Crystals of two elements and their Young's modulus and minimum direct gap

Here are 10 crystals of two elements. The columns show Young's modulus and minimum direct gap. These are calculated values. The method is vdW-DF-C09, and the program is SIESTA 5.4.2.

<table>
<tr><th>crystal</th><th>Young's modulus (GPa)</th><th>minimum direct gap (eV)</th></tr>
<tr><td>ZrS2 (CdI2 type)</td><td>76.6</td><td>1.34</td></tr>
<tr><td>K2Se (antifluorite)</td><td>21.5</td><td>2.38</td></tr>
<tr><td>Li2Se (antifluorite)</td><td>59.8</td><td>3.41</td></tr>
<tr><td>BP (wurtzite)</td><td>357.0</td><td>2.74</td></tr>
<tr><td>MgSe (zinc blende)</td><td>42.6</td><td>2.66</td></tr>
<tr><td>HfS2 (CdI2 type)</td><td>79.3</td><td>1.68</td></tr>
<tr><td>GaP (wurtzite)</td><td>122.0</td><td>1.27</td></tr>
<tr><td>InP (wurtzite)</td><td>76.9</td><td>0.56</td></tr>
<tr><td>Li3Bi (Fm-3m)</td><td>58.4</td><td>0.99</td></tr>
<tr><td>WO3 (P4/nmm)</td><td>254.3</td><td>0.43</td></tr>
</table>

Sort the crystals by Young's modulus. The minimum direct gap then shows no clear order. Among these crystals, Li2Se has the largest minimum direct gap. WO3 has the smallest one.